The numbers below are calculated, not measured: density and volume per atom for 15 crystals of three elements, obtained with PBE in VASP 6.6.1. Unlike the other columns, the mean atomic mass is simply worked out from the formula.

| crystal | structure | density (g/cm³) | volume per atom (Å³) | mean atomic mass (u) |
|---|---|---|---|---|
| CaHfTe3 | cubic perovskite | 5.71 | 35.0 | 120 |
| InMoTe3 | cubic perovskite | 6.33 | 31.1 | 119 |
| La2Y2O | I4mm | 5.24 | 29.9 | 94 |
| ZrPdSi4 | P6/mmm | 3.21 | 26.8 | 52 |
| BeCd3S2 | P6/mmm | 4.45 | 25.6 | 68 |
| PrCuAs2 | P-3m1 | 6.78 | 21.7 | 89 |
| HfTl2F6 | Fm-3m | 6.42 | 20.1 | 78 |
| In2Ge2O3 | Immm | 4.99 | 20.1 | 60 |
| Mg3BeS | P-6m2 | 1.94 | 19.5 | 23 |
| Al3BiO | Pm-3m | 5.59 | 18.2 | 61 |
| ScAl3P2 | P6/mmm | 3.05 | 17.1 | 31 |
| VPtSe2 | P4/mmm | 10.08 | 16.6 | 101 |
| Mg3Zn2O3 | P4/nmm | 4.60 | 11.4 | 31 |
| GaAlN2 | P1 | 4.62 | 11.2 | 31 |
| Be2CdO3 | P3m1 | 5.09 | 9.7 | 30 |

Of all the entries, Be2CdO3 has the smallest volume per atom (9.7 Å³), while CaHfTe3 has the largest (35.0 Å³). Looking down the columns, crystals with a higher mean atomic mass usually also show a larger volume per atom.

VPtSe2 and ZrPdSi4 go against the trend. The mean atomic mass is higher for VPtSe2 (101 u versus 52 u), but the volume per atom of VPtSe2 (16.6 Å³) is smaller than that of ZrPdSi4 (26.8 Å³). Averaged over the 3 crystals that contain aluminium, the volume per atom comes to 15.5 Å³, compared with 22.3 Å³ for the remaining ones.